The table below lists the calculated lattice parameter b, bulk modulus and shear modulus of 15 crystals of space group P2/m that contain nitrogen. All values were obtained with MACE-MPA-0 in MACE 0.3.16.

<table>
<tr><th>crystal</th><th>b (Å)</th><th>bulk modulus (GPa)</th><th>shear modulus (GPa)</th></tr>
<tr><td>Y2GaInN4</td><td>3.39</td><td>145</td><td>55</td></tr>
<tr><td>GaInB2N4</td><td>3.32</td><td>131</td><td>47</td></tr>
<tr><td>YSc2InN4</td><td>3.31</td><td>174</td><td>121</td></tr>
<tr><td>Zr4Hf4SiCN6</td><td>3.29</td><td>225</td><td>114</td></tr>
<tr><td>YScAlN3</td><td>3.23</td><td>180</td><td>110</td></tr>
<tr><td>YSc4GaN6</td><td>3.22</td><td>174</td><td>112</td></tr>
<tr><td>Sc5InN6</td><td>3.22</td><td>188</td><td>139</td></tr>
<tr><td>YSc2AlN4</td><td>3.21</td><td>193</td><td>126</td></tr>
<tr><td>ZrTa2NbN4</td><td>3.16</td><td>321</td><td>59</td></tr>
<tr><td>Hf2TiWN4</td><td>3.16</td><td>272</td><td>106</td></tr>
<tr><td>TaNb7N8</td><td>3.11</td><td>287</td><td>78</td></tr>
<tr><td>HfTiV2N4</td><td>3.04</td><td>243</td><td>114</td></tr>
<tr><td>ZrTi7N8</td><td>3.04</td><td>248</td><td>151</td></tr>
<tr><td>TiCrN2</td><td>2.94</td><td>221</td><td>93</td></tr>
<tr><td>FeMo3N4</td><td>2.81</td><td>348</td><td>155</td></tr>
</table>

In general, the lattice parameter b is smaller where the bulk modulus is higher, although the trend is not strict. An exception is ZrTa2NbN4: its bulk modulus is higher than that of TiCrN2 (321 GPa against 221 GPa), yet its lattice parameter b is larger (3.16 Å against 2.94 Å). Averaged over the 4 crystals that contain indium, the lattice parameter b is 3.31 Å, compared with 3.11 Å for the remaining ones. Of all the entries, Y2GaInN4 reaches the largest lattice parameter b, 3.39 Å, whereas FeMo3N4 shows the smallest, 2.81 Å.

These results do not indicate whether each crystal can be made in practice, and some of the structures exist only on paper.